### Calculated values of formation energy, lattice parameter a and maximum zone-centre phonon frequency without LO shift for crystals of space group P3m1 that contain sulfur

The table below lists the formation energy, lattice parameter a and maximum zone-centre phonon frequency without LO shift of 8 crystals of space group P3m1 that contain sulfur, which I calculated with PET-OMat-S in UPET 0.3.1.

| crystal | formation energy (eV/atom) | a (Å) | max. phonon at Γ, no LO shift (cm⁻¹) |
|---|---|---|---|
| Zn2BeSeS2 | -0.77 | 3.79 | 569 |
| Zn8Se3S5 | -0.77 | 3.93 | 320 |
| MgZn3SeS3 | -0.93 | 3.95 | 351 |
| Zn6Te2SeS3 | -0.62 | 4.06 | 312 |
| Cd5HgS6 | -0.56 | 4.21 | 280 |
| ZnCd5Se4S2 | -0.63 | 4.27 | 277 |
| Cd4Pb2Se3S3 | -0.53 | 4.35 | 264 |
| Hg2Pb2SeS3 | -0.26 | 4.37 | 245 |

I obtain the largest lattice parameter a for Hg2Pb2SeS3, with 4.37 Å, and the smallest for Zn2BeSeS2, with 3.79 Å. As a rule, though with some exceptions, I find a lower maximum zone-centre phonon frequency without LO shift for crystals whose lattice parameter a is larger. For MgZn3SeS3 and Zn8Se3S5, the trend is reversed: MgZn3SeS3 has the larger lattice parameter a of the two (3.95 Å and 3.93 Å), but the maximum zone-centre phonon frequency without LO shift of MgZn3SeS3 (351 cm⁻¹) is higher than that of Zn8Se3S5 (320 cm⁻¹). Separating the 5 crystals that contain zinc from the rest gives mean lattice parameters a of 4.00 Å and 4.31 Å, respectively.